### Table of maximum shift of a host atom, maximum gap near the Fermi level, defect formation energy and outward shift of the neighbours for tellurium vacancies in crystals that contain tellurium

The 14 tellurium vacancies in crystals that contain tellurium in the table are listed with their maximum shift of a host atom, maximum gap near the Fermi level, defect formation energy and outward shift of the neighbours. These were obtained from calculations with r2SCAN in the unnamed plane-wave code.

\begin{tabular}{lrrrrrr}
\hline
crystal & crystal structure & defect & max. shift of a host atom (Å) & max. gap near the Fermi level (eV) & defect formation energy (eV) & mean outward shift of neighbours (Å) \\
\hline
Cs3TeF & Pm-3m & Te vacancy, cell of 34 atoms & 0.078 & 2.089 & 4.50 & 0.07 \\
Bi5SbTe9 & – & Te vacancy (site 7 of 9), sheet, cell of 29 atoms & 0.443 & 0.848 & 1.56 & -0.12 \\
Zn5Te2S3 & C2 & Te vacancy, cell of 39 atoms & 0.896 & 2.196 & 3.22 & -0.16 \\
Cd3TeSe2 & Cmc2\_1 & Te vacancy, cell of 35 atoms & 1.074 & 1.544 & 2.96 & -0.37 \\
Zn3CdHg3Te7 & R3m & Te vacancy (site 2 of 7), cell of 41 atoms & 0.992 & 0.274 & 1.85 & -0.43 \\
Mg2TeS & P3m1 & Te vacancy, cell of 35 atoms & 0.879 & 1.837 & 3.14 & -0.16 \\
BaTe & CsCl type & Te vacancy, cell of 31 atoms & 0.259 & 1.391 & 0.10 & 0.18 \\
Zn3Cd2Te2S3 & R3m & Te vacancy (site 2 of 2), cell of 29 atoms & 0.975 & 1.166 & 3.19 & -0.21 \\
Mg2ZnCdTe4 & Cm & Te vacancy (next to 1 Cd, 2 Mg and 1 Zn), cell of 31 atoms & 1.374 & 1.742 & 3.37 & -0.16 \\
ZnCdTe2 & Cm & Te vacancy (site 4 of 4), cell of 31 atoms & 0.963 & 1.722 & 2.82 & -0.11 \\
Bi2Sb4Te9 & – & Te vacancy (site 8 of 9), sheet, cell of 29 atoms & 0.449 & 0.771 & 1.41 & -0.11 \\
Zn4Cd2Te3S3 & Cm & Te vacancy (site 1 of 3), cell of 35 atoms & 1.183 & 1.507 & 2.77 & -0.08 \\
In4Te5S & Cm & Te vacancy (site 3 of 3), cell of 29 atoms & 0.629 & 1.161 & 1.04 & -0.47 \\
AgInTe2 & P-4m2 & Te vacancy, cell of 31 atoms & 0.688 & 0.381 & 2.15 & 0.05 \\
\hline
\end{tabular}

The maximum gap near the Fermi level and the defect formation energy tend to rise together. An exception: the Te vacancy in BaTe, with a larger maximum gap near the Fermi level than the Te vacancy in AgInTe2 (1.391 eV against 0.381 eV), has a defect formation energy of 0.10 eV, which is lower than the 2.15 eV of the Te vacancy in AgInTe2. The maximum gap near the Fermi level is almost equal for the Te vacancy in Zn3Cd2Te2S3 and the Te vacancy in In4Te5S, at 1.166 eV and 1.161 eV. Their defect formation energy differs clearly: 3.19 eV against 1.04 eV.